The table below lists the density, formation energy and mean nearest-neighbour distance of 8 crystals of three elements. All values were calculated with r2SCAN in VASP 6.6.1.

```
crystal   structure  density (g/cm³)  formation energy (eV/atom)  mean nearest-neighbour distance (Å)
TaW2B6         R-3m            12.67                      -0.263                                 1.95
LiTiO2     I4_1/amd             4.18                      -2.923                                 2.02
ScNbB2       Pmc2_1             5.39                      -0.659                                 2.14
Ni3RuSi4         Pm             6.56                      -0.527                                 2.30
NiPd2Sn4         Cm             8.96                      -0.334                                 2.69
AlCuAg2        Pmm2             8.37                      -0.021                                 2.71
CdPb3Te4       Imma             7.75                      -0.469                                 3.10
Pb3Te2Se     I4/mmm             7.98                      -0.548                                 3.15
```

The table suggests a connection between density and formation energy. Crystals with a higher density usually show a higher formation energy as well. The tendency does not hold for every pair. Compare TaW2B6 and AlCuAg2: TaW2B6 has the higher density (12.67 g/cm³ against 8.37 g/cm³), while its formation energy is lower (-0.263 eV/atom against -0.021 eV/atom). The formation energy ranges from -2.923 eV/atom for LiTiO2 to -0.021 eV/atom for AlCuAg2.